**Results table: minimum direct gap and ionisation energy of films that contain magnesium**

For 6 films that contain magnesium, the minimum direct gap and ionisation energy were calculated in VASP at the r2SCAN+D4 level and are listed below. All geometries come from an earlier relaxation with PBE.

```json
[
  {"crystal": "MgCd2Te3(11-20)", "crystal structure": "P3m1", "film": "7.0 Å", "minimum direct gap (eV)": 2.15, "ionisation energy (eV)": 5.68},
  {"crystal": "Mg3ZnO4(11-20)", "crystal structure": "P3m1", "film": "6.6 Å", "minimum direct gap (eV)": 2.84, "ionisation energy (eV)": 5.73},
  {"crystal": "MgO(110)", "crystal structure": "zinc blende", "film": "6.5 Å", "minimum direct gap (eV)": 3.65, "ionisation energy (eV)": 5.83},
  {"crystal": "MgTe(10-10)", "crystal structure": "wurtzite", "film": "16.0 Å", "minimum direct gap (eV)": 2.98, "ionisation energy (eV)": 6.11},
  {"crystal": "CaMgH4(100)", "crystal structure": "P2_1/m", "film": "11.5 Å", "minimum direct gap (eV)": 3.37, "ionisation energy (eV)": 6.11},
  {"crystal": "MgF2(001)", "crystal structure": "Pa-3", "film": "10.0 Å", "minimum direct gap (eV)": 6.28, "ionisation energy (eV)": 8.69}
]
```

Ionisation energy ranges from 5.68 eV for MgCd2Te3(11-20) up to 8.69 eV for MgF2(001). As a general tendency, a larger minimum direct gap goes with a higher ionisation energy in this table. One exception: MgO(110) has the larger minimum direct gap (3.65 eV against 2.98 eV for MgTe(10-10)), yet its ionisation energy (5.83 eV) is lower than that of MgTe(10-10) (6.11 eV).